The distance to the site's neighbours, maximum atomic spin moment and substitution energy of 12 nickel-doped crystals were calculated with r2SCAN, using the unnamed code, and are collected in the table.

| crystal | crystal structure | defect | mean distance to neighbours (Å) | max. spin moment of an atom (μB) | substitution energy (eV) |
|---|---|---|---|---|---|
| GeO2 | P3_121 | Ni-doped, cell of 27 atoms | 1.79 | 2.1 | 4.9 |
| GaInO3 | P6_3/mmc | Ni-doped, cell of 40 atoms | 1.91 | 0.8 | 3.7 |
| AlN | zinc blende | Ni-doped, cell of 54 atoms | 1.94 | 1.7 | 4.9 |
| GaN | wurtzite | Ni-doped, cell of 36 atoms | 1.94 | 1.8 | 2.9 |
| SiC | P3m1 | Ni-doped, cell of 70 atoms | 1.95 | 1.0 | 4.4 |
| Zn2CdO3 | Cmc2_1 | Ni-doped, cell of 24 atoms | 1.97 | 1.6 | 1.7 |
| ZnH2O2 | – | Ni-doped, sheet, cell of 45 atoms | 2.07 | 1.7 | 0.8 |
| Cu2ZnSnS4 | I-4 | Ni-doped, cell of 32 atoms | 2.25 | 1.1 | 1.2 |
| HgTe | zinc blende | Ni-doped, cell of 32 atoms | 2.54 | 1.1 | 0.8 |
| TaAlCo2 | Heusler | Ni-doped, cell of 32 atoms | 2.58 | 1.3 | 0.1 |
| MnAlGe | P4/nmm | Ni-doped, cell of 24 atoms | 2.59 | 2.6 | 0.5 |
| MnPd | CsCl type | Ni-doped, cell of 32 atoms | 2.62 | 4.3 | 0.9 |

Ni-doped AlN (1.94 Å) and Ni-doped Zn2CdO3 (1.97 Å) are nearly matched in distance to the site's neighbours. Their substitution energy, by contrast, is 4.9 eV and 1.7 eV, respectively. For the majority of entries, a larger distance to the site's neighbours is accompanied by a lower substitution energy. Ni-doped MnPd and Ni-doped TaAlCo2 run counter to this trend. The distance to the site's neighbours is 2.62 Å for Ni-doped MnPd and 2.58 Å for Ni-doped TaAlCo2, whereas the substitution energy is 0.9 eV and 0.1 eV, so that the substitution energy of Ni-doped MnPd is higher despite its larger distance to the site's neighbours.

Only neutral defects are treated, and their energies are referenced to the pure elements, with which atoms are exchanged.